Data set on crystals of space group Im-3m: volume per atom, Debye temperature and heat capacity at 300 K

The table below lists the volume per atom, Debye temperature and heat capacity at 300 K of 9 crystals of space group Im-3m, as calculated with PBEsol in VASP.

```
crystal   volume per atom (Å³)  elastic Debye temperature (K)  isobaric heat capacity at 300 K (J/(K·mol of atoms))
Al4Ni3Pt                 12.50                         420.43                                                 23.41
Sc3TiRu4                 15.39                         415.19                                                 23.96
ScAl3Ir4                 14.04                         404.83                                                 22.86
Mg4AuRh3                 15.11                         354.94                                                 23.52
Nb7Au                    17.25                         346.70                                                 24.56
Sc4Cu3Ag                 17.35                         339.11                                                 24.98
Li3ScPd4                 14.02                         331.21                                                 22.84
YSc3Ag4                  20.28                         268.50                                                 25.36
Y4Cd3Hg                  24.93                         221.87                                                 25.59
```

When the crystals are compared in pairs, the one with the higher heat capacity at 300 K usually also has the larger volume per atom. Compare Al4Ni3Pt and ScAl3Ir4: the heat capacity at 300 K is higher for Al4Ni3Pt (23.41 J/(K·mol of atoms) against 22.86 J/(K·mol of atoms)), whereas the volume per atom of Al4Ni3Pt is smaller (12.50 Å³ against 14.04 Å³). This does not follow the tendency. The heat capacities at 300 K range from 22.84 J/(K·mol of atoms) for Li3ScPd4 to 25.59 J/(K·mol of atoms) for Y4Cd3Hg.